This table holds calculated band gap, mean nearest-neighbour distance, electron affinity and surface energy for 7 films that contain cadmium. I ran the calculations in the unnamed code at the r2SCAN level.

```
crystal	crystal structure	film	band gap (eV)	mean nearest-neighbour distance (Å)	electron affinity (eV)	surface energy (J/m²)
CdGeN2(010)	Pna2_1	10.3 Å	1.3	1.921	4.6	1.6
CdSn2O3(100)	C2/m	4.6 Å	1.1	2.081	3.3	0.8
CsCd4P3(11-20)	R-3m	8.7 Å	0.9	2.692	3.3	0.4
Mg2ZnCd2S5(100)	Imm2	8.0 Å	2.7	2.392	3.6	0.5
MgCdTe2(11-20)	P3m1	9.1 Å	2.5	2.760	3.4	0.3
Cd6TeS5(100)	C2	18.9 Å	1.6	2.542	4.4	0.4
Mg2CdSeS2(100)	Cmc2_1	12.3 Å	3.1	2.441	3.3	0.6
```

No crystal here has a mean nearest-neighbour distance above that of MgCdTe2(11-20) (2.760 Å) or below that of CdGeN2(010) (1.921 Å). As a rule, the mean nearest-neighbour distance falls as the surface energy rises in this table, though not in every case. The tendency does not hold for Mg2CdSeS2(100) and Mg2ZnCd2S5(100). The surface energy of Mg2CdSeS2(100) is higher (0.6 J/m² against 0.5 J/m²), but its mean nearest-neighbour distance (2.441 Å) is larger than that of Mg2ZnCd2S5(100) (2.392 Å).